**Band gaps across crystals of space group Amm2 that contain bismuth**

This entry collects band gaps of 7 crystals of space group Amm2 that contain bismuth. We calculated everything with rSCAN, using VASP 6.6.1. All geometries had been relaxed with r2SCAN before this step. The mean atomic mass is not a calculated result. It follows directly from the formula.

```
crystal     band gap (eV)  mean atomic mass (u)
Sr2TaBiO6           3.655                  66.1
Ca8Bi3SbO2          1.149                  78.7
InAg9AuBi           0.000                 124.3
Ca2TaBiO6           3.458                  56.6
Ba2NbBiO6           0.613                  67.3
Ba2TaBiO6           0.988                  76.1
Ca8BiSb3O2          1.201                  66.2
```

In most cases the crystal with the larger band gap has the lower mean atomic mass. Compare Ca8Bi3SbO2 with Ba2NbBiO6: band gap is 1.149 eV and 0.613 eV, mean atomic mass is 78.7 u and 67.3 u. So Ca8Bi3SbO2 has the larger band gap but the higher mean atomic mass. The 3 crystals that contain tantalum have a mean band gap of 2.700 eV. For the others the mean is 0.741 eV.

Whether all of these crystals can be made is not something these calculations tell us, and some of them exist only on paper.